The table collects calculated mean nearest-neighbour distance and density for 13 crystals that contain platinum. The method was PET-OMat-S, and the program UPET. The mean atomic mass is not a result of the calculations. It follows directly from the chemical formula.

| crystal | structure | mean nearest-neighbour distance (Å) | density (g/cm³) | mean atomic mass (u) |
|---|---|---|---|---|
| K4MnPtF12 | R-3m | 2.14 | 3.510 | 35 |
| PtS2 | Fd-3m | 2.40 | 6.667 | 86 |
| PdPt3Si4 | Cm | 2.44 | 10.937 | 100 |
| Al2Ni2CuPt | P-4m2 | 2.44 | 7.670 | 72 |
| Fe2CoPt | R3m | 2.52 | 11.828 | 91 |
| CoPd4PtGe3 | Pm | 2.52 | 11.090 | 100 |
| PtGe2 | Pnnm | 2.54 | 10.351 | 113 |
| CuPt | CsCl type | 2.61 | 15.639 | 129 |
| NiPt | WC type | 2.64 | 15.574 | 127 |
| GaPt3 | I4/mcm | 2.66 | 17.708 | 164 |
| Nb6AlPt | P-4m2 | 2.67 | 9.165 | 97 |
| Pt6GeSn | P4/mmm | 2.80 | 17.493 | 170 |
| AgAuPt2 | C2/m | 2.83 | 17.477 | 174 |

The highest density in the table belongs to GaPt3, at 17.708 g/cm³, and the lowest to K4MnPtF12, at 3.510 g/cm³. On the whole, the mean atomic mass is higher where the density is higher, though the tendency is not without exceptions. The tendency has exceptions. One is Fe2CoPt, which has a higher density than PtGe2 (11.828 g/cm³ against 10.351 g/cm³) but a mean atomic mass of 91 u, lower than the 113 u of PtGe2. Why is PtGe2 less dense than Fe2CoPt when its atoms are heavier? Its atoms take up more room, 18.2 Å³ per atom compared with 12.8 Å³, and since density is mean atomic mass over volume per atom, that accounts for the difference.